## A table of formation energy, density and volume per atom for crystals of space group C2/m that contain tin

We used GPAW with PBEsol to calculate the formation energy, density and volume per atom of 9 crystals of space group C2/m that contain tin, and the table summarizes what came out. The mean atomic mass is not a result of the calculations but follows directly from the formula.

```
crystal,mean atomic mass (u),formation energy (eV/atom),density (g/cm³),volume per atom (Å³)
SnPb5Te6,160.03,-0.35,8.087,32.86
SnPb5Se6,135.71,-0.51,8.087,27.87
SiGeSn,73.14,0.07,4.804,25.28
SnPb5S6,112.26,-0.54,7.391,25.22
Ge4Sn,81.85,0.03,5.413,25.11
Ge5Sn2Se7,82.38,-0.29,5.976,22.89
Ge3SnSe4,81.56,-0.29,5.985,22.63
CuAu3Sn4,141.16,-0.19,10.914,21.48
Sn6C5,70.21,1.13,7.790,14.97
```

Across the table, the density ranges from 4.804 g/cm³ for SiGeSn to 10.914 g/cm³ for CuAu3Sn4. There is a general tendency for the density to be higher where the mean atomic mass is higher.

Ge4Sn and Sn6C5 go against this tendency: with a mean atomic mass of 81.85 u, Ge4Sn exceeds Sn6C5 (70.21 u) in this respect, yet its density, 5.413 g/cm³, is lower than that of Sn6C5, 7.790 g/cm³. Density is the mean atomic mass divided by the volume per atom, and this explains why Ge4Sn is less dense than Sn6C5 despite its heavier atoms: each atom takes up more room, 25.11 Å³ compared with 14.97 Å³. Averaged over the 4 crystals that contain germanium, the density is 5.545 g/cm³, whereas the remaining crystals average 8.454 g/cm³.